The table below lists the maximum shift of a host atom and gap between filled and empty levels of 8 hydrogen vacancies in crystals that contain hydrogen. All values were calculated with PBEsol in VASP 6.6.1.

| crystal | crystal structure | defect | max. shift of a host atom (Å) | gap between filled and empty levels (eV) |
|---|---|---|---|---|
| KPH2SO3 | Cm | H vacancy, cell of 31 atoms | 0.309 | 0.03 |
| CsKMnH6 | F-43m | H vacancy, cell of 35 atoms | 0.274 | 0.74 |
| CaMg3H8 | Immm | H vacancy (next to 1 Ca, 1 H and 2 Mg), cell of 23 atoms | 0.258 | 0.00 |
| CsPH2O4 | P2_1/m | H vacancy (1-fold site), cell of 31 atoms | 0.226 | 0.34 |
| AgH | wurtzite | H vacancy, cell of 35 atoms | 0.133 | 0.00 |
| KH | rock salt | H vacancy, cell of 31 atoms | 0.097 | 0.59 |
| RbMgH3 | cubic perovskite | H vacancy, cell of 39 atoms | 0.057 | 0.02 |
| NaH | rock salt | H vacancy, cell of 31 atoms | 0.056 | 0.30 |

The largest maximum shift of a host atom in the table is found for the H vacancy in KPH2SO3 (0.309 Å), and the smallest maximum shift of a host atom for the H vacancy in NaH (0.056 Å). No clear relation between gap between filled and empty levels and maximum shift of a host atom can be seen in this table.